For 11 crystals that contain titanium, the mean nearest-neighbour distances given in the table were obtained from PET-OMat-S calculations performed with UPET. The mean atomic mass given in the table follows from the composition alone and does not depend on the calculations.

```json
[
  {"crystal": "Ti4Ir7Ge6", "structure": "Im-3m", "mean atomic mass (u)": 116.05, "mean nearest-neighbour distance (Å)": 2.5956},
  {"crystal": "TiVW2N2", "structure": "Imm2", "mean atomic mass (u)": 82.42, "mean nearest-neighbour distance (Å)": 2.0363},
  {"crystal": "TiNbCu4", "structure": "Amm2", "mean atomic mass (u)": 65.83, "mean nearest-neighbour distance (Å)": 2.5916},
  {"crystal": "Ti2TaVSi4", "structure": "Pmm2", "mean atomic mass (u)": 55.00, "mean nearest-neighbour distance (Å)": 2.5655},
  {"crystal": "LaTiFe4Si4", "structure": "C2/m", "mean atomic mass (u)": 52.25, "mean nearest-neighbour distance (Å)": 2.3747},
  {"crystal": "TiNiSiGe", "structure": "Pm", "mean atomic mass (u)": 51.82, "mean nearest-neighbour distance (Å)": 2.4243},
  {"crystal": "Zr3Ti4N7", "structure": "Immm", "mean atomic mass (u)": 40.23, "mean nearest-neighbour distance (Å)": 2.1597},
  {"crystal": "TiCrN", "structure": "Cmmm", "mean atomic mass (u)": 37.96, "mean nearest-neighbour distance (Å)": 1.9784},
  {"crystal": "TiAl", "structure": "Pmmm", "mean atomic mass (u)": 37.42, "mean nearest-neighbour distance (Å)": 2.8270},
  {"crystal": "TiCuO2", "structure": "R-3m", "mean atomic mass (u)": 35.85, "mean nearest-neighbour distance (Å)": 1.9166},
  {"crystal": "TiAl5", "structure": "R32", "mean atomic mass (u)": 30.46, "mean nearest-neighbour distance (Å)": 2.7661}
]
```

No systematic connection between the mean atomic mass and the mean nearest-neighbour distance is apparent in these data. Of all entries, TiAl shows the largest mean nearest-neighbour distance, 2.8270 Å, and TiCuO2 the smallest, 1.9166 Å.